15 crystals of space group P6_3/mmc that contain boron were calculated with PBE in VASP 6.6.1. The table gives their volume per atom, formation energy and maximum atomic spin moment.

| crystal | volume per atom (Å³) | formation energy (eV/atom) | max. spin moment of an atom (μB) |
|---|---|---|---|
| Sc4CrB3 | 16.72 | 0.25 | 3.7 |
| MnAl3BC2 | 11.37 | 0.36 | 2.6 |
| Sr3V7B2 | 18.52 | 0.49 | 2.5 |
| Mn3AlB2 | 10.63 | -0.16 | 2.0 |
| Mn3B3C | 10.60 | 0.35 | 1.9 |
| V2Mn2AlB3 | 10.67 | -0.32 | 1.7 |
| Y3Co7B2 | 13.08 | -0.34 | 1.3 |
| GaFe2B2 | 9.83 | -0.21 | 1.2 |
| Y3Cr7B2 | 14.48 | 0.14 | 0.7 |
| Cr3GeB2 | 10.66 | -0.07 | 0.6 |
| ScMnB2 | 11.27 | -0.43 | 0.5 |
| HfVB2 | 11.95 | -0.62 | 0.0 |
| ScCrB2 | 11.61 | -0.37 | 0.0 |
| Y3Ni7B2 | 13.31 | -0.50 | 0.0 |
| V3Al3B5 | 11.30 | -0.01 | 0.0 |

A larger maximum atomic spin moment tends to go with a higher formation energy in this set. Compare Y3Co7B2 with V3Al3B5: maximum atomic spin moment 1.3 μB and 0.0 μB, formation energy -0.34 eV/atom and -0.01 eV/atom. Here the larger maximum atomic spin moment comes with the lower formation energy. Another case is Mn3AlB2 against Y3Cr7B2. The maximum atomic spin moment is 2.0 μB for Mn3AlB2 and 0.7 μB for Y3Cr7B2, so Mn3AlB2 has the larger maximum atomic spin moment. Its formation energy, however, is lower, at -0.16 eV/atom compared with 0.14 eV/atom for Y3Cr7B2.